# Crystals that contain yttrium: band gaps

We calculated the band gaps for 12 crystals that contain yttrium, using WC in SIESTA 5.4.2, and collected the results in the table that follows. All crystal structures had been relaxed with r2SCAN before these calculations were run. We didn't calculate the mean atomic mass. You can read it off the chemical formula.

```
crystal	structure	mean atomic mass (u)	band gap (eV)
Ba2YCu3O8	P4/mmm	48.7	0.0
Y2Sc4As3Te3	P-1	80.4	0.0
Y6Al2O	Fm-3m	67.0	0.0
YHg	CsCl type	144.7	0.0
Y6Al2C	Fm-3m	66.6	0.0
YGaInN3	Imm2	52.6	0.6
YSc2InN4	Pmm2	43.7	0.7
KYTi2O6	P4/mmm	32.0	1.6
Y2GaInO6	R3	45.8	2.7
Y2Ti2O7	Fd-3m	35.0	2.8
YScO3	I4/mcm	36.4	2.9
YAlO3	R-3c	32.8	5.0
```

Looking across the table, a higher mean atomic mass tends to come with a smaller band gap. The tendency does not hold for every pair. YScO3 has the higher mean atomic mass (36.4 u against 32.0 u for KYTi2O6), yet its band gap of 2.9 eV is larger than that of KYTi2O6, at 1.6 eV. The 7 crystals that contain oxygen have a mean band gap of 2.1 eV, while the others average 0.3 eV.

Whether all of these crystals can be made is not something this kind of calculation shows, and some of them exist only on paper.